Computed change in volume per atom and distance to the site's neighbours for a set of point defects in crystals that contain selenium

I calculated the change in volume per atom and distance to the site's neighbours of 13 point defects in crystals that contain selenium with rVV10, using the unnamed plane-wave code, and the values are collected below.

| crystal | crystal structure | defect | change in volume (%) | mean distance to neighbours (Å) |
|---|---|---|---|---|
| Bi3SbTe5Se | Cm | Hg-doped, cell of 40 atoms | -0.24 | 3.29 |
| Ta2W2Te3Se2S3 | P3m1 | 12.5% Bi | 1.64 | 2.96 |
| Se | P3_121 | 11.1% Al | -11.35 | 2.62 |
| GaSe | P-6m2 | Cu-doped, cell of 32 atoms | -1.48 | 2.39 |
| In2SeS | R3m | As-doped, cell of 32 atoms | 0.70 | 2.64 |
| NbSe2 | P6_3/mmc | Sb-doped, cell of 54 atoms | 0.17 | 2.90 |
| Bi3Se4 | R-3m | Br-doped, cell of 28 atoms | 1.04 | 3.23 |
| InSe | P6_3/mmc | Ir-doped, cell of 32 atoms | -1.28 | 2.48 |
| W3MoTe4Se4 | Pm | Sb-doped, cell of 24 atoms | 2.64 | 3.01 |
| PtSe2 | CdI2 type | 5.56% Mg | -0.04 | 2.69 |
| TaSe2 | P-6m2 | Bi-doped, cell of 36 atoms | 0.90 | 3.08 |
| Mo2TeSeS2 | P3m1 | 25% I | -0.06 | 2.83 |
| W2Te3Se | P3m1 | 8.33% As | -1.31 | 2.57 |

The largest change in volume per atom I found is that of Sb-doped W3MoTe4Se4 (2.64 %). The smallest change in volume per atom is that of Se with 11.1% Al (-11.35 %). Broadly, the distance to the site's neighbours rises with the change in volume per atom across the table, though not in every case. One exception is Ta2W2Te3Se2S3 with 12.5% Bi: its change in volume per atom is larger than that of Hg-doped Bi3SbTe5Se (1.64 % against -0.24 %), yet its distance to the site's neighbours is smaller (2.96 Å against 3.29 Å). As-doped In2SeS likewise does not follow the tendency when compared with Mo2TeSeS2 with 25% I. Its change in volume per atom is larger (0.70 % versus -0.06 %), but its distance to the site's neighbours is smaller (2.64 Å versus 2.83 Å).